## Table of transverse speed of sound and lattice parameter a for crystals of space group P3m1

For 12 crystals of space group P3m1, we calculated the transverse speed of sound and lattice parameter a with PBE+D3, running CP2K. Here is what came out. These calculations don't settle whether each crystal can be made. A few of them exist only on paper so far.

```
crystal     transverse speed of sound (km/s)   a (Å)
SiPb3                                   1.18  4.6605
Ag2PbAsI                                0.95  4.4742
Hg3TeSeS                                1.15  4.3974
Cd3TeSeS                                1.51  4.3636
AlIn3SbAs3                              2.18  4.3403
Cd2Hg2SeS3                              1.48  4.2236
AlIn2AsP2                               2.73  4.1324
AlTlAsP                                 2.28  4.1246
Al3SbAsP                                3.29  4.0920
AlInAsP                                 2.83  4.0860
Al3As2P                                 3.65  3.9783
LuBiO3                                  1.61  3.7051
```

- The transverse speed of sound is highest for Al3As2P and lowest for Ag2PbAsI, with values of 3.65 km/s and 0.95 km/s.
- Where the lattice parameter a is larger, the transverse speed of sound is usually lower.
- The trend does not hold for AlIn2AsP2 compared with LuBiO3. With 4.1324 Å against 3.7051 Å, AlIn2AsP2 has the larger lattice parameter a, but its transverse speed of sound of 2.73 km/s is higher than that of LuBiO3, which is 1.61 km/s.